## Crystals that contain mercury: mean nearest-neighbour distance, formation energy and density

Using MACE with MACE-MPA-0, the mean nearest-neighbour distance, formation energy and density were calculated for 11 crystals that contain mercury. The table shows the results. Unlike the other columns, the mean atomic mass is not calculated but taken from the formula.

| crystal | structure | mean atomic mass (u) | mean nearest-neighbour distance (Å) | formation energy (eV/atom) | density (g/cm³) |
|---|---|---|---|---|---|
| Cr2HgS4 | spinel | 62 | 2.4426 | -0.56 | 5.18 |
| AlInHgO4 | R3m | 58 | 2.0260 | -1.77 | 7.45 |
| Hg3PbTe4 | Pm-3m | 165 | 3.1548 | -0.12 | 8.72 |
| MgBeHgS3 | P3m1 | 55 | 2.3028 | -0.75 | 4.25 |
| Cd5HgS6 | P-3m1 | 80 | 2.7531 | -0.42 | 6.27 |
| Sr3Ca3Hg4 | Amm2 | 119 | 3.3063 | -0.46 | 5.81 |
| Mn2Hg2SeS3 | R3m | 86 | 2.4829 | -0.33 | 5.57 |
| Hg2PbS3 | P-3m1 | 117 | 2.8323 | -0.14 | 8.38 |
| MgHgTe2 | P3m1 | 120 | 2.8389 | -0.54 | 5.56 |
| MgHg2 | I4/mmm | 142 | 3.0179 | -0.12 | 10.45 |
| Hg3PbS4 | R3m | 117 | 2.6319 | -0.18 | 6.66 |

On the whole, the density is higher where the formation energy is higher. Mn2Hg2SeS3 goes against this tendency. Its formation energy is higher than that of AlInHgO4 (-0.33 eV/atom against -1.77 eV/atom), yet its density, 5.57 g/cm³, is lower than the 7.45 g/cm³ of AlInHgO4. The 3 crystals that contain lead have a mean density of 7.92 g/cm³. For the others, the mean is 6.32 g/cm³. MgHg2 has the highest density in the table, 10.45 g/cm³, and MgBeHgS3 the lowest, 4.25 g/cm³.